## Calculated minimum optical phonon frequency, elastic constant C12, lattice parameter a and elastic constant C44 for crystals of space group P-31m that contain oxygen

Calculated with MACE-MPA-0 in MACE 0.3.16: minimum optical phonon frequency, elastic constant C12, lattice parameter a and elastic constant C44 of 8 crystals of space group P-31m that contain oxygen.

| crystal | min. optical phonon at Γ (cm⁻¹) | C12 (GPa) | a (Å) | C44 (GPa) |
|---|---|---|---|---|
| CaRu2O6 | 104.0 | 83.5 | 5.266 | 23 |
| SnSb2O6 | 62.0 | 102.0 | 5.370 | 25 |
| Al5GaAg6O12 | 60.8 | 87.2 | 5.102 | 31 |
| SrCaSb4O12 | 60.8 | 98.5 | 5.317 | 38 |
| LiInPb2O6 | 47.4 | 102.9 | 5.536 | 43 |
| LiGaPb2O6 | 38.8 | 114.2 | 5.452 | 45 |
| LiAlPb2O6 | 25.7 | 115.7 | 5.375 | 51 |
| LiScPb2O6 | 45.1 | 105.0 | 5.481 | 54 |

Of all entries, CaRu2O6 shows the highest minimum optical phonon frequency (104.0 cm⁻¹) and LiAlPb2O6 the lowest (25.7 cm⁻¹). The table shows a tendency: a higher minimum optical phonon frequency goes mostly with a lower elastic constant C44. The tendency does not always hold. For LiScPb2O6, the minimum optical phonon frequency is higher than for LiGaPb2O6 (45.1 cm⁻¹ against 38.8 cm⁻¹), and still its elastic constant C44 is higher (54 GPa against 45 GPa). The minimum optical phonon frequency of SnSb2O6 (62.0 cm⁻¹) hardly differs from that of SrCaSb4O12 (60.8 cm⁻¹). Their elastic constant C44, at 25 GPa and 38 GPa, differs a good deal.